Calculated mean nearest-neighbour distance, minimum direct gap and lattice parameter c of crystals of the NiAs type

This table lists the mean nearest-neighbour distance, minimum direct gap and lattice parameter c of 7 crystals of the NiAs type, calculated with PBE in the unnamed plane-wave code. Unlike the other columns, the mean atomic mass is simply worked out from each formula.

```
crystal  mean atomic mass (u)  mean nearest-neighbour distance (Å)  minimum direct gap (eV)   c (Å)
BaS                     84.70                               3.2240                      2.4  7.8051
MgTe                    75.95                               2.9886                      1.8  6.8807
ZnS                     48.72                               2.5623                      1.5  5.9145
MnO                     35.47                               2.2159                      0.9  5.2992
GaN                     41.87                               2.1525                      1.4  5.0956
NiO                     37.35                               2.1037                      0.8  5.0539
AlN                     20.49                               2.0515                      4.8  4.8831
```

BaS comes out on top for lattice parameter c with 7.8051 Å, while AlN sits at the bottom with 4.8831 Å. Here the ranking by mean nearest-neighbour distance matches the ranking by lattice parameter c all the way through.